For 6 films with (0001) faces we calculated the density of states near the Fermi level and net spin moment per atom with LDA (VWN) in FLEUR MaX-R8.1. The values are set out in the following table. The geometries used here are those obtained from an earlier relaxation with PBE.

| crystal | crystal structure | film | DOS within 0.2 eV of the Fermi level (states/eV per atom) | net moment per atom (μB) |
|---|---|---|---|---|
| TbY2(0001) | – | 9 Å, Y at the surface | 4.271 | 2.2 |
| NiRhIr(0001) | – | 13 Å, Rh at the surface | 1.708 | 0.3 |
| NiIr2(0001) | – | 13 Å, Ir at the surface | 1.670 | 0.0 |
| NiPdIr(0001) | – | 13 Å, Pd at the surface | 1.495 | 0.1 |
| Co5Ir2(0001) | – | 14 Å, Ir at the surface | 1.100 | 1.2 |
| Co(0001) | hcp | 12.1 Å | 0.913 | 1.6 |

Comparing net spin moment per atom with density of states near the Fermi level across the table shows no obvious pattern.